# Results for crystals that contain lithium: volume per atom and minimum optical phonon frequency

Each of the 14 crystals that contain lithium in the table has its volume per atom and minimum optical phonon frequency listed, as calculated with PBEsol in CP2K.

| crystal | structure | volume per atom (Å³) | min. optical phonon at Γ (cm⁻¹) |
|---|---|---|---|
| CsLiGe2 | Imm2 | 42.32 | −30.07 |
| CsLiI2 | P-3m1 | 39.23 | 49.83 |
| Li2SnPbTe4 | I-4 | 36.53 | 17.23 |
| LiSb2 | Cmcm | 24.70 | −25.16 |
| LiZnSn2 | P-3m1 | 22.12 | 80.33 |
| LiBiS3 | R-3c | 22.00 | −108.45 |
| LiInTeO | Pmm2 | 21.29 | 57.91 |
| SrLiGaP2 | I-4m2 | 19.55 | 82.82 |
| CsLiCrO4 | F-43m | 19.32 | −58.72 |
| Li3Bi | Fm-3m | 18.97 | 168.05 |
| CaLiP | P-62m | 18.92 | 150.98 |
| LiAl2Pd | Heusler | 14.01 | 195.02 |
| LiAl2Ir | Heusler | 13.57 | 208.09 |
| Li2SnN2 | P-3m1 | 10.47 | 242.39 |

Li2SnN2 tops the table in minimum optical phonon frequency with 242.39 cm⁻¹, while LiBiS3 comes last with −108.45 cm⁻¹. In most pairs, the crystal with the higher minimum optical phonon frequency has the smaller volume per atom. Compare CsLiI2 with LiBiS3. With 49.83 cm⁻¹, CsLiI2 has a higher minimum optical phonon frequency than LiBiS3 (−108.45 cm⁻¹), and still its volume per atom of 39.23 Å³ is larger than that of LiBiS3, which is 22.00 Å³. Likewise, LiZnSn2 has a higher minimum optical phonon frequency than CsLiCrO4 (80.33 cm⁻¹ and −58.72 cm⁻¹), but the volume per atom of LiZnSn2 is larger, at 22.12 Å³ for LiZnSn2 against 19.32 Å³ for CsLiCrO4. Averaged over the 3 crystals that contain caesium, the minimum optical phonon frequency is −12.99 cm⁻¹, against 97.20 cm⁻¹ for the rest. Negative values in the phonon table should be read as imaginary frequencies. If one appears, the structure as set up here is not stable. Not all of the crystals listed here are necessarily possible to make, and calculations of this kind cannot tell. Some exist only on paper.